## Calculated density of states near the Fermi level and work function of films with (100) faces

In this exercise we work with 17 films with (100) faces, whose density of states near the Fermi level and work function were computed at the PBE level in CP2K. The crystal structures used here had previously been relaxed with LDA.

```
crystal	crystal structure	film	DOS within 0.2 eV of the Fermi level (states/eV per atom)	work function (eV)
PdPt(100)	P4/nmm	5.5 Å	1.97	5.16
Ni3Mo(100)	Pmmn	4.1 Å	0.80	4.98
WP(100)	–	11 Å, P at the surface	0.47	4.91
PdSe2(100)	Pa-3	12.4 Å	0.46	4.86
CaMoS2Cl(100)	I-4m2	3.8 Å	0.87	4.54
WMoSi4(100)	C2/m	15.6 Å	0.28	4.53
TaAl2Ni(100)	I-4m2	5.6 Å	0.71	4.45
HfAl3(100)	I4/mmm	5.9 Å	0.61	4.40
TiTaAl4(100)	P2/m	12.1 Å	0.45	4.32
NbMoAs2(100)	Imm2	6.7 Å	0.87	4.29
TaNbN2(100)	Imm2	8.7 Å	0.52	4.28
TiTaSi2(100)	Cmmm	10.5 Å	0.63	4.19
LaPd2Sb2(100)	P4/nmm	6.9 Å	0.48	4.03
TaW(100)	Cmmm	11.1 Å	1.07	3.97
Li3AlMo2O6(100)	C2/m	4.5 Å	0.71	3.88
Ta5VC6(100)	C2/m	19.8 Å	0.31	3.69
HfSi(100)	Pnma	6.8 Å	0.45	2.82
```

The density of states near the Fermi level ranges from 0.28 states/eV per atom for WMoSi4(100) up to 1.97 states/eV per atom for PdPt(100). Within this table, work function and density of states near the Fermi level show no clear relation. Splitting the table helps. For the 3 crystals that contain palladium, the mean density of states near the Fermi level is 0.97 states/eV per atom, and for the remaining ones it is 0.62 states/eV per atom.